This table collects calculated elastic constant C33, bulk modulus and density for 9 crystals of three elements. The calculations used PBEsol and were carried out in Quantum ESPRESSO 7.5.

| crystal | C33 (GPa) | bulk modulus (GPa) | density (g/cm³) |
|---|---|---|---|
| TiNbRu6 (P4/mmm) | 399.5 | 285.3 | 11.1 |
| TiNiSi (P-62m) | 297.4 | 187.9 | 5.8 |
| AlB2As3 (I-4m2) | 213.1 | 109.0 | 4.6 |
| YCo2B2 (I4/mmm) | 202.9 | 153.5 | 6.6 |
| BPO4 (I-4) | 160.1 | 56.7 | 2.7 |
| Al2TeC (R3m) | 119.2 | 65.3 | 4.2 |
| SnPb2S3 (P-3m1) | 87.1 | 60.1 | 7.0 |
| YAlO3 (P3m1) | 76.0 | 100.0 | 4.6 |
| Tl2BrCl (P4/mmm) | 45.6 | 28.4 | 7.7 |

Ranked by bulk modulus, the crystals largely follow the same ranking in elastic constant C33, but the match is not exact. One exception is YAlO3 compared with BPO4. Its bulk modulus of 100.0 GPa exceeds the 56.7 GPa of BPO4, while its elastic constant C33 of 76.0 GPa is lower than the 160.1 GPa of BPO4. TiNbRu6 shows the highest bulk modulus in the table (285.3 GPa). The lowest bulk modulus belongs to Tl2BrCl (28.4 GPa).